For 8 single layers, the work function and mean nearest-neighbour distance given below were obtained from PW91 calculations performed with VASP.

| crystal | work function (eV) | mean nearest-neighbour distance (Å) |
|---|---|---|
| TiTe2 | 4.89 | 2.78 |
| HfSnSe4 | 5.92 | 2.70 |
| CrTe2 | 5.18 | 2.70 |
| TiSnSe4 | 5.88 | 2.62 |
| TaWSe2S2 | 5.62 | 2.49 |
| NbWSe2S2 | 5.69 | 2.49 |
| Ge2P2Te | 5.03 | 2.45 |
| VS2 | 5.55 | 2.35 |

The largest work function in the table is that of HfSnSe4, at 5.92 eV, whereas TiTe2, at 4.89 eV, has the smallest. We find no systematic dependence of the work function on the mean nearest-neighbour distance among these crystals. Those 3 crystals that contain tellurium show a mean work function of 5.03 eV, whereas the others show 5.73 eV.